Calculated band gap and effective electron mass of crystals of 5 elements

We calculated the band gap and effective electron mass of 10 crystals of 5 elements with mBJ, using VASP, and list them in the following table. All calculations used structures relaxed beforehand with r2SCAN. The mean atomic mass was obtained from the formula of each crystal, not calculated.

```
crystal                band gap (eV)  mean atomic mass (u)  electron mass (mₑ)
AlIn3SbAsP2 (Cm)               0.905                    79                 0.1
Mg2Cd2TeSeS2 (Amm2)            2.370                    68                 0.3
MgAg2HgAs2S6 (P1)              2.161                    65                 0.7
CaAgAuSiS4 (C2)                1.697                    63                 0.4
Mg2GaAgSe2S2 (Pmn2_1)          2.975                    56                 0.3
Mg4Ga2Ag2Se3S5 (P1)            2.967                    53                 0.3
YScTaNbO8 (P2)                 4.463                    45                 2.7
BaCaZrTiO6 (F-43m)             3.391                    41                 0.8
K2Na2H4Se3S (Cm)               4.547                    33                 0.7
NaZnCO3F (P-6m2)               6.011                    24                 0.6
```

In most cases, the higher the mean atomic mass, the smaller the band gap. Exceptions exist. One is Mg2Cd2TeSeS2, whose mean atomic mass of 68 u is higher than the 63 u of CaAgAuSiS4, while its band gap of 2.370 eV is larger than the 1.697 eV of CaAgAuSiS4. Values of band gap range from 0.905 eV for AlIn3SbAsP2 to 6.011 eV for NaZnCO3F. The 3 crystals that contain oxygen have a mean band gap of 4.622 eV, the others one of 2.517 eV.